Formation energies of crystals that contain gallium from calculation

Using MACE 0.3.16 with MACE-MPA-0, we calculated the formation energies of 12 crystals that contain gallium, and the results are collected in the table. The mean atomic mass needs no calculation beyond the formula itself.

```
crystal	structure	mean atomic mass (u)	formation energy (eV/atom)
Ga2In2Te3Se	Fmm2	103.9	-0.27
Ga3Ir	P4_2/mnm	100.3	-0.37
GaCuSe2	R-3m	72.8	-0.22
CaGa4	C2/m	63.8	-0.38
Ga2AsP	R-3m	61.3	-0.07
GaIn3O6	R3	51.0	-1.77
GaInO3	R32	46.5	-1.82
AlGaAsN	R3m	46.4	-0.34
TaNbGa2O8	I-42d	45.1	-2.48
GaAlN2	Pm	31.2	-0.63
GaAlN2	P4/mmm	31.2	-0.60
Sc2AlGaSiO8	Cm	26.4	-2.92
```

As a rule, though not always, the entries with a higher formation energy also show a higher mean atomic mass. For Ga2AsP (formation energy -0.07 eV/atom, mean atomic mass 61.3 u) and Ga3Ir (formation energy -0.37 eV/atom, mean atomic mass 100.3 u), the tendency fails: the higher formation energy belongs to Ga2AsP, yet its mean atomic mass is lower.

Also against the trend: GaAlN2 (P4/mmm) has a higher formation energy than GaInO3 (-0.60 eV/atom vs. -1.82 eV/atom) but a lower mean atomic mass (31.2 u vs. 46.5 u). Of the entries, 4 contain oxygen. Their mean formation energy is -2.25 eV/atom, against -0.36 eV/atom for the remainder. Among all entries, Ga2AsP shows the highest formation energy (-0.07 eV/atom) and Sc2AlGaSiO8 the lowest (-2.92 eV/atom).